I computed the net spin moment per atom and Debye temperature for 8 crystals of space group P4/mmm that contain nickel with PBEsol, using the unnamed plane-wave code, and collect the results in the following table.

| crystal | net moment per atom (μB) | elastic Debye temperature (K) |
|---|---|---|
| Mn4Co3Ni | 2.068 | 520.8 |
| FeNi | 1.575 | 517.5 |
| Fe5Ni4Pt | 1.606 | 476.1 |
| Co2NiSn | 0.530 | 419.9 |
| Mn2ZnNi | 1.786 | 408.0 |
| NiPd | 0.553 | 395.5 |
| CoNiPt4 | 0.680 | 341.1 |
| In2CoNi | 0.180 | 321.4 |

Crystals with a higher Debye temperature mostly have a larger net spin moment per atom as well. Not every pair follows this. For FeNi the Debye temperature is 517.5 K and for Mn2ZnNi it is 408.0 K, so FeNi has the higher Debye temperature, yet the net spin moment per atom of FeNi, 1.575 μB, is smaller than that of Mn2ZnNi, 1.786 μB. Among these crystals, the Debye temperature of Mn4Co3Ni is highest, at 520.8 K, while that of In2CoNi is lowest, at 321.4 K.